This table covers 9 crystals that contain silicon. Its columns give the minimum direct gap, mean nearest-neighbour distance and density. The numbers come from RPBE calculations run in SIESTA.

```
crystal,structure,minimum direct gap (eV),mean nearest-neighbour distance (Å),density (g/cm³)
SiO2,P6_3/mmc,5.9,1.63,1.87
ZrSiO4,F-43m,5.3,1.70,2.10
Si4Ge,R-3m,1.1,2.40,2.83
Si3Ge,Imm2,0.7,2.40,2.99
Si2Ge,P3m1,1.0,2.42,3.20
Mg2TiSiO6,R3,3.4,1.89,3.63
Si3N4,Fd-3m,3.3,1.83,3.89
SiGeO4,I4_1md,2.1,1.81,4.95
HfSi2SnO8,Pmmm,1.3,1.92,6.13
```

Now compare the minimum direct gap with the mean nearest-neighbour distance. Crystals with a larger minimum direct gap mostly have a smaller mean nearest-neighbour distance. This is a tendency, not a strict rule. The trend has exceptions, and Mg2TiSiO6 and SiGeO4 are one example. Mg2TiSiO6 has a larger minimum direct gap than SiGeO4 (3.4 eV versus 2.1 eV). Still, the mean nearest-neighbour distance of Mg2TiSiO6 is larger (1.89 Å versus 1.81 Å). The mean nearest-neighbour distance is largest for Si2Ge. Its value is 2.42 Å. The mean nearest-neighbour distance is smallest for SiO2. Its value is 1.63 Å.